Minimum optical phonon frequency, mean nearest-neighbour distance, formation energy and shear modulus for crystals of three elements

The table below lists the minimum optical phonon frequency, mean nearest-neighbour distance, formation energy and shear modulus of 11 crystals of three elements, calculated with PET-OMat-S in UPET.

```
crystal,structure,min. optical phonon at Γ (cm⁻¹),mean nearest-neighbour distance (Å),formation energy (eV/atom),shear modulus (GPa)
Ge5Sn2Pb3,I-4m2,32,2.7385,0.172,22
In3BP4,Pm,41,2.2807,-0.042,21
AlCuAg,C2/m,45,2.6095,-0.060,38
TaSi5C6,P3m1,73,1.9179,-0.135,129
Ga3P2N,P3m1,71,2.1794,-0.242,52
InAgSe2,P4/nmm,25,2.7603,-0.293,15
ScHfFe4,F-43m,139,2.6032,-0.296,69
TaW2Si6,C222,135,2.5575,-0.328,131
Rb3GaP2,C2/c,17,2.8170,-0.369,4
Y4InN5,Immm,84,2.4203,-1.374,99
Hf4NbN5,Immm,80,2.2378,-1.649,124
```

Crystals with a higher minimum optical phonon frequency mostly have a higher shear modulus as well. One case against the tendency: ScHfFe4, with a higher minimum optical phonon frequency than TaSi5C6 (139 cm⁻¹ against 73 cm⁻¹), has a shear modulus of 69 GPa, which is lower than the 129 GPa of TaSi5C6. For shear modulus, the extremes are TaW2Si6 with 131 GPa and Rb3GaP2 with 4 GPa.